The table lists density, bulk modulus and volume per atom for 8 crystals of space group P31m that contain selenium, calculated with Stillinger-Weber in LAMMPS.

| crystal | density (g/cm³) | bulk modulus (GPa) | volume per atom (Å³) |
|---|---|---|---|
| Cd6Te3SeS2 | 5.600 | 48.34 | 29.659 |
| CdHg5Se6 | 7.834 | 51.93 | 28.071 |
| Zn6Te3SeS2 | 5.140 | 89.28 | 24.720 |
| Zn3Hg3TeSe3S2 | 6.726 | 66.47 | 25.233 |
| Cd6TeSe3S2 | 5.524 | 53.90 | 27.634 |
| Zn3CdHg2Te3Se3 | 6.631 | 55.63 | 27.741 |
| Hg6Te3SeS2 | 8.078 | 49.21 | 29.625 |
| Zn6Te3Se2S | 5.305 | 83.58 | 25.173 |

The highest density in the table belongs to Hg6Te3SeS2, at 8.078 g/cm³. At the other end is Zn6Te3SeS2, with 5.140 g/cm³. There is a tendency for the density to be higher in crystals whose volume per atom is larger.

Cd6Te3SeS2 and CdHg5Se6 go against this. The volume per atom is 29.659 Å³ for Cd6Te3SeS2 and 28.071 Å³ for CdHg5Se6, while the density is 5.600 g/cm³ for Cd6Te3SeS2 and 7.834 g/cm³ for CdHg5Se6, so Cd6Te3SeS2 has the lower density despite its larger volume per atom. The density equals the mean atomic mass divided by the volume per atom. With the mass in u and the volume in Å³, multiplying by 1.6605 gives g/cm³. Compare Cd6Te3SeS2 and Hg6Te3SeS2. Their volumes per atom are nearly equal (29.659 Å³ against 29.625 Å³), yet the density of Cd6Te3SeS2 is 5.600 g/cm³ and that of Hg6Te3SeS2 is 8.078 g/cm³. For the 4 crystals that contain mercury, the mean density is 7.317 g/cm³. For all other crystals it is 5.392 g/cm³.

Keep in mind that these calculations say nothing about whether every crystal here can actually be made. Some exist only on paper.